Each of the 11 films with (10-10) faces in the table was calculated with PBE+D3(BJ) in GPAW, and the table gives the resulting ionisation energy, electron affinity and minimum direct gap. The crystal structures used here had been relaxed beforehand with PBEsol.

<table>
<tr><th>crystal</th><th>crystal structure</th><th>film</th><th>ionisation energy (eV)</th><th>electron affinity (eV)</th><th>minimum direct gap (eV)</th></tr>
<tr><td>HgTe(10-10)</td><td>P3_121</td><td>10.4 Å</td><td>4.79</td><td>4.377</td><td>0.42</td></tr>
<tr><td>Cd4TeSe3(10-10)</td><td>–</td><td>15 Å, Te at the surface</td><td>5.03</td><td>4.345</td><td>0.69</td></tr>
<tr><td>GaSb(10-10)</td><td>wurtzite</td><td>7.5 Å</td><td>4.52</td><td>3.990</td><td>0.69</td></tr>
<tr><td>KMgSb(10-10)</td><td>P6_3mc</td><td>8.3 Å</td><td>2.63</td><td>1.866</td><td>0.77</td></tr>
<tr><td>CdTe(10-10)</td><td>wurtzite</td><td>15.9 Å</td><td>5.23</td><td>4.050</td><td>1.18</td></tr>
<tr><td>BP(10-10)</td><td>wurtzite</td><td>13.8 Å</td><td>4.93</td><td>4.465</td><td>1.44</td></tr>
<tr><td>LiGaS2(10-10)</td><td>P-3m1</td><td>15.3 Å</td><td>6.24</td><td>4.786</td><td>1.61</td></tr>
<tr><td>GaP(10-10)</td><td>wurtzite</td><td>6.6 Å</td><td>5.26</td><td>3.717</td><td>1.74</td></tr>
<tr><td>ZnS(10-10)</td><td>wurtzite</td><td>13.1 Å</td><td>5.95</td><td>3.639</td><td>2.32</td></tr>
<tr><td>MgSe(10-10)</td><td>wurtzite</td><td>11.0 Å</td><td>6.23</td><td>3.544</td><td>2.68</td></tr>
<tr><td>Li2HCl(10-10)</td><td>R-3m</td><td>5.8 Å</td><td>5.36</td><td>1.276</td><td>4.08</td></tr>
</table>

- As a rule, though not without exceptions, the minimum direct gap is larger for crystals whose ionisation energy is higher.
- The tendency does not hold for LiGaS2(10-10) and Li2HCl(10-10). Although the ionisation energy of LiGaS2(10-10) is higher (6.24 eV compared with 5.36 eV), its minimum direct gap of 1.61 eV is smaller than the 4.08 eV of Li2HCl(10-10).
- With ionisation energies of 5.26 eV and 5.36 eV, GaP(10-10) and Li2HCl(10-10) are almost alike in this respect, but the minimum direct gap is 1.74 eV for GaP(10-10) and 4.08 eV for Li2HCl(10-10).
- Averaged over the 3 crystals that contain tellurium, the minimum direct gap is 0.76 eV, while the remaining crystals average 1.92 eV.
- The minimum direct gap ranges from 0.42 eV for HgTe(10-10) to 4.08 eV for Li2HCl(10-10).